### Outward shift of the neighbours, maximum shift of a host atom and maximum gap near the Fermi level of oxygen vacancies in crystals that contain oxygen

This table gives 9 oxygen vacancies in crystals that contain oxygen with their outward shift of the neighbours, maximum shift of a host atom and maximum gap near the Fermi level, calculated in the unnamed plane-wave code with HSE06.

\begin{tabular}{lrrrrr}
\hline
crystal & crystal structure & defect & mean outward shift of neighbours (Å) & max. shift of a host atom (Å) & max. gap near the Fermi level (eV) \\
\hline
SrW2O6 & C2/m & O vacancy (site 1 of 2), cell of 26 atoms & -0.045 & 0.16 & 1.4 \\
SrRuTeO6 & P312 & O vacancy, cell of 26 atoms & -0.054 & 0.21 & 1.9 \\
PbTiO3 & P2\_1/m & O vacancy (2-fold site), cell of 29 atoms & 0.042 & 0.33 & 2.0 \\
CaHf2PbO6 & Imm2 & O vacancy (site 1 of 3), cell of 39 atoms & 0.121 & 0.36 & 2.3 \\
Ca2PtO4 & Pbam & O vacancy (next to 4 Ca and 1 Pt), cell of 27 atoms & -0.002 & 0.24 & 2.4 \\
ScZn3GaO6 & R3m & O vacancy (site 1 of 6), cell of 32 atoms & -0.116 & 0.12 & 3.0 \\
InAgSe2O8 & C2/m & O vacancy (site 1 of 3), cell of 35 atoms & -0.143 & 0.62 & 3.2 \\
K2Ge2Pb2O7 & P-3 & O vacancy (2-fold site), cell of 25 atoms & -0.460 & 0.46 & 4.0 \\
LiH3C3N3ClO3 & R3m & O vacancy, cell of 27 atoms & -0.178 & 0.18 & 4.9 \\
\hline
\end{tabular}

The largest maximum gap near the Fermi level belongs to the O vacancy in LiH3C3N3ClO3 (4.9 eV), the smallest maximum gap near the Fermi level to the O vacancy in SrW2O6 (1.4 eV). A larger outward shift of the neighbours generally goes with a smaller maximum gap near the Fermi level here, though not in every case. Compare the O vacancy in CaHf2PbO6 and the O vacancy in SrW2O6. The O vacancy in CaHf2PbO6 has a larger outward shift of the neighbours (0.121 Å vs −0.045 Å), but its maximum gap near the Fermi level is larger: 2.3 eV vs 1.4 eV.